# Calculated density, minimum direct gap and formation energy of crystals that contain oxygen

Using the unnamed code with PBEsol+D3(BJ), density, minimum direct gap and formation energy were computed for 10 crystals that contain oxygen, and these values make up the table below.

```
crystal           structure  density (g/cm³)  minimum direct gap (eV)  formation energy (eV/atom)
Al2O3                  R-3c              4.0                     6.21                      −3.159
Al2O3                   R-3              3.8                     6.02                      −3.077
Al2O3                  C2/m              3.7                     4.98                      −3.103
ZrO2              CdI2 type              5.0                     4.34                      −3.244
Al2O3                   R3m              3.8                     4.20                      −3.039
KLaZr2O6              I-42m              5.7                     3.82                      −3.308
Mg2SiSnO6                R3              4.9                     3.74                      −2.548
SO2                    Aea2              2.1                     3.20                      −1.130
SrSnO3     cubic perovskite              6.4                     2.46                      −2.391
Sn2CO6                 C222              4.0                     1.78                      −1.115
```

As a rule, though not without exceptions, a larger minimum direct gap goes with a lower formation energy in this table. Compare Al2O3 (R-3) with KLaZr2O6. With 6.02 eV against 3.82 eV, Al2O3 (R-3) has the larger minimum direct gap, and still its formation energy is higher: −3.077 eV/atom against −3.308 eV/atom.